### Computed values of formation energy, density and minimum direct gap for crystals of space group Cmcm

Listed below are the formation energy, density and minimum direct gap of 11 crystals of space group Cmcm. None of the values is taken from experiment: each was calculated with AM05, with SIESTA used for the runs.

| crystal | formation energy (eV/atom) | density (g/cm³) | minimum direct gap (eV) |
|---|---|---|---|
| SiO2 | -2.701 | 1.8 | 6.242 |
| Na2SO4 | -1.814 | 2.6 | 5.262 |
| LiTaO3 | -2.569 | 5.5 | 3.751 |
| Na2SeO4 | -1.139 | 3.1 | 3.058 |
| MgTi2O5 | -3.149 | 3.6 | 2.869 |
| TlCu2Br3 | -0.460 | 5.8 | 2.075 |
| TlPbI3 | -0.924 | 6.5 | 2.018 |
| NaCu2Br3 | -0.665 | 3.9 | 1.861 |
| AgPbI3 | -0.614 | 6.6 | 1.810 |
| SrCuBiS3 | -0.946 | 5.7 | 1.629 |
| SrLuCuS3 | -1.732 | 5.7 | 1.419 |

The minimum direct gap ranges from 1.419 eV for SrLuCuS3 to 6.242 eV for SiO2. On the whole, a higher density is accompanied by a smaller minimum direct gap, though some exceptions occur. The trend does not hold for TlPbI3 and SrCuBiS3: although TlPbI3 has the higher density of the two (6.5 g/cm³ against 5.7 g/cm³), its minimum direct gap of 2.018 eV is larger than the 1.629 eV of SrCuBiS3. For the 5 crystals that contain oxygen, the minimum direct gap averages 4.236 eV. The remaining crystals average 1.802 eV.